Calculated values of surface energy, mean nearest-neighbour distance and electron affinity are given for 10 films with (010) faces. All calculations were carried out in VASP at the PBEsol level.

| crystal | crystal structure | film | surface energy (J/m²) | mean nearest-neighbour distance (Å) | electron affinity (eV) |
|---|---|---|---|---|---|
| CsGaSe3(010) | P2_1/c | 6.4 Å | 0.109 | 2.620 | 2.33 |
| InI(010) | Cmcm | 18.7 Å | 0.138 | 3.197 | 3.40 |
| MgPbS2(010) | Pmmn | 11.4 Å | 0.173 | 2.609 | 3.06 |
| PbSnS2(010) | Amm2 | 8.2 Å | 0.360 | 2.617 | 4.20 |
| Na2CdSnSe4(010) | C2/m | 6.0 Å | 0.442 | 2.648 | 3.83 |
| MgV2O6(010) | C2/m | 6.9 Å | 0.498 | 1.720 | 4.87 |
| Al2In3SbP4(010) | Cm | 6.2 Å | 0.718 | 2.454 | 4.77 |
| TiSnO4(010) | Cmmm | 13.3 Å | 0.790 | 1.961 | 5.49 |
| ZrTiS4(010) | P2_1/m | 5.5 Å | 0.863 | 2.333 | 5.64 |
| Al3GaP4(010) | Cm | 5.8 Å | 0.931 | 2.330 | 4.59 |

The smallest electron affinity was calculated for CsGaSe3(010), 2.33 eV, whereas ZrTiS4(010) reaches the largest electron affinity in the set, 5.64 eV. The surface energies roughly follow the electron affinities, with the higher surface energies found mostly among the crystals of larger electron affinity. A counterexample is MgV2O6(010), whose electron affinity (4.87 eV) is larger than that of Al3GaP4(010) (4.59 eV) but whose surface energy (0.498 J/m²) is lower than the value for Al3GaP4(010) (0.931 J/m²).